Density and mean nearest-neighbour distance of crystals of space group Amm2

The table below gives the density and mean nearest-neighbour distance for 10 crystals of space group Amm2. All numbers come from PET-OMAD-S calculations run in UPET 0.3.1.

\begin{tabular}{lrr}
\hline
crystal & density (g/cm³) & mean nearest-neighbour distance (Å) \\
\hline
RbBC7 & 2.422 & 1.6201 \\
SrZrO3 & 5.327 & 2.1450 \\
B8SbAsP6 & 3.911 & 1.9740 \\
Nb3V2N5 & 7.645 & 2.1288 \\
CsBC7 & 2.888 & 1.6351 \\
Si3PbC4 & 5.826 & 1.9293 \\
ZrMoSi3Ge & 6.338 & 2.6863 \\
ZrHf3As3C & 10.172 & 2.4686 \\
KBC7 & 1.907 & 1.6065 \\
LiNbS3 & 2.868 & 2.2924 \\
\hline
\end{tabular}

The density ranges from 1.907 g/cm³ for KBC7 to 10.172 g/cm³ for ZrHf3As3C. Most crystals with a larger mean nearest-neighbour distance also show a higher density. This does not have to hold for every pair.

The trend does not hold for LiNbS3 and Si3PbC4. LiNbS3 has a mean nearest-neighbour distance of 2.2924 Å, while Si3PbC4 has 1.9293 Å. However, LiNbS3 has a density of 2.868 g/cm³, which is lower than the 5.826 g/cm³ of Si3PbC4. In the series KBC7 1.907 g/cm³, RbBC7 2.422 g/cm³, CsBC7 2.888 g/cm³, one element is replaced by the next one down its group. Each step increases the density.

These results do not prove that the crystals can be made. Some of the crystals exist only on paper.